The table below lists the band gaps of 6 crystals of space group P2_1, calculated with PW91 in GPAW. The structures were not relaxed with the method used for these calculations. They come from an earlier relaxation with PBE. Mean atomic masses were not computed in this study but derived from the formulas. Band gaps calculated with PW91 are usually smaller than measured ones.

```
crystal     band gap (eV)  mean atomic mass (u)
SiGeO4               4.05                 27.45
SnSiO4               2.58                 35.13
YAlGaN3              2.49                 37.94
Co2SiGe              0.00                 54.65
Co2SbAsS2            0.50                 63.11
Pd2BiAsBr2           0.00                109.42
```

On the whole, the larger the band gap, the lower the mean atomic mass. Compare Co2SbAsS2 and Co2SiGe. The band gap of Co2SbAsS2 (0.50 eV) is larger than that of Co2SiGe (0.00 eV), but the mean atomic mass of Co2SbAsS2 (63.11 u) is higher than that of Co2SiGe (54.65 u).